# Calculated band gaps of crystals that contain magnesium

Listed below are 11 crystals that contain magnesium together with their band gaps, as calculated in VASP 6.6.1 at the r2SCAN+rVV10 level. Before these calculations, the structures were relaxed using PBEsol, which is not the method used for the values here. Bear in mind that the mean atomic mass is a property of the formula alone and not an output of the calculations.

```
crystal              mean atomic mass (u)  band gap (eV)
MgBi2 (Cmcm)                        147.4          0.000
Mg2Tl3As3 (P4mm)                    110.8          0.000
MgZn2Cd3Te6 (P31m)                  104.8          1.673
MgCdTe2 (P3m1)                       98.0          1.872
Mg2Pb3SeS4 (Imm2)                    87.7          0.979
Mg2Hf (cubic Laves)                  75.7          0.000
SrCaMg4Sb4 (P2/m)                    71.2          1.085
CaMg2Sb2 (P-3m1)                     66.4          1.057
CaMg2SbAs (P3m1)                     57.1          1.326
MgAgN (Pnma)                         48.7          0.000
LiMg (R-3m)                          15.6          0.000
```

Knowing the band gap of a crystal here tells us little about its mean atomic mass.